This report covers 11 point defects in crystals that contain nitrogen. For each of them I calculated the maximum gap near the Fermi level and defect formation energy with PBEsol in GPAW, and the table gives the values.

```json
[
  {"crystal": "Sc2AlInN4", "crystal structure": "P3m1", "defect": "Sc-on-Al antisite, cell of 32 atoms", "max. gap near the Fermi level (eV)": 1.8, "defect formation energy (eV)": -1.40},
  {"crystal": "Si3N4", "crystal structure": "I-43d", "defect": "O interstitial, cell of 29 atoms", "max. gap near the Fermi level (eV)": 3.3, "defect formation energy (eV)": 2.00},
  {"crystal": "Y3Al2InN6", "crystal structure": "P31m", "defect": "Al vacancy, cell of 35 atoms", "max. gap near the Fermi level (eV)": 0.8, "defect formation energy (eV)": 8.26},
  {"crystal": "YScInN3", "crystal structure": "P3m1", "defect": "N interstitial, cell of 25 atoms", "max. gap near the Fermi level (eV)": 0.2, "defect formation energy (eV)": 2.64},
  {"crystal": "BaSi6N8O", "crystal structure": "Imm2", "defect": "Si vacancy (next to 4 N), cell of 31 atoms", "max. gap near the Fermi level (eV)": 3.4, "defect formation energy (eV)": 11.70},
  {"crystal": "Ge3Sn3N8", "crystal structure": "R-3m", "defect": "Sn-on-Ge antisite, cell of 28 atoms", "max. gap near the Fermi level (eV)": 0.9, "defect formation energy (eV)": 0.61},
  {"crystal": "SiGe5N8", "crystal structure": "F-43m", "defect": "Ge vacancy (4-fold site), cell of 27 atoms", "max. gap near the Fermi level (eV)": 1.7, "defect formation energy (eV)": 8.67},
  {"crystal": "Si2GeSn3N8", "crystal structure": "Pm", "defect": "Sn vacancy (site 2 of 3), cell of 27 atoms", "max. gap near the Fermi level (eV)": 0.4, "defect formation energy (eV)": 8.21},
  {"crystal": "LaY3N4", "crystal structure": "Cmmm", "defect": "La vacancy, cell of 31 atoms", "max. gap near the Fermi level (eV)": 0.6, "defect formation energy (eV)": 7.45},
  {"crystal": "ScAl2In3N6", "crystal structure": "P3m1", "defect": "N vacancy (site 6 of 6), cell of 35 atoms", "max. gap near the Fermi level (eV)": 1.4, "defect formation energy (eV)": 1.48},
  {"crystal": "Si3Ge3N8", "crystal structure": "P3", "defect": "H interstitial, cell of 29 atoms", "max. gap near the Fermi level (eV)": 2.6, "defect formation energy (eV)": 2.21}
]
```

Of the crystals in the table, the Si vacancy in BaSi6N8O has the largest maximum gap near the Fermi level (3.4 eV) and the N interstitial in YScInN3 the smallest maximum gap near the Fermi level (0.2 eV). I see no clear relation between defect formation energy and maximum gap near the Fermi level in this table. The mean maximum gap near the Fermi level differs between the two groups, at 0.5 eV for the 3 crystals that contain yttrium and 1.9 eV for all others. For the defects, which are neutral, I give energies for atoms exchanged with the pure elements.